The longitudinal speed of sound and minimum optical phonon frequency given here for 11 crystals that contain scandium come from SevenNet-0 calculations in SevenNet. Mean atomic masses follow from the formulas, not from the calculations.

```
crystal            structure  longitudinal speed of sound (km/s)  min. optical phonon at Γ (cm⁻¹)  mean atomic mass (u)
ScAu7Pt                 Imm2                                 3.0                               45                   180
LuScAl2S6             P2_1/c                                 5.3                               27                    47
ScAlBi2O6              P-6m2                                 5.4                               51                    59
Ba2ScBiO6             P4/mmm                                 5.5                               70                    62
ScInO3      cubic perovskite                                 5.5                             -230                    42
Sc2Sn2O7                C2/m                                 6.0                              -94                    40
LuScAlInO6                R3                                 6.0                              105                    46
La2ScFeO6              P-6m2                                 6.1                               65                    47
ScInN2                P4/nmm                                 6.9                              107                    47
ScInSi2O7                 C2                                 7.5                              119                    30
Sc4InN5                 R-3m                                 7.6                               88                    36
```

- A higher longitudinal speed of sound tends to go with a lower mean atomic mass.
- The tendency fails for La2ScFeO6 compared with ScInO3: longitudinal speed of sound 6.1 km/s against 5.5 km/s, yet mean atomic mass 47 u against 42 u, so its mean atomic mass is higher despite its higher longitudinal speed of sound.
- The longitudinal speed of sound ranges from 3.0 km/s for ScAu7Pt to 7.6 km/s for Sc4InN5.
- Mean longitudinal speed of sound: 6.7 km/s for the 5 crystals that contain indium, 5.2 km/s for the rest.

The table gives imaginary phonon frequencies as negative numbers. Any such value means the structure is not stable in this form.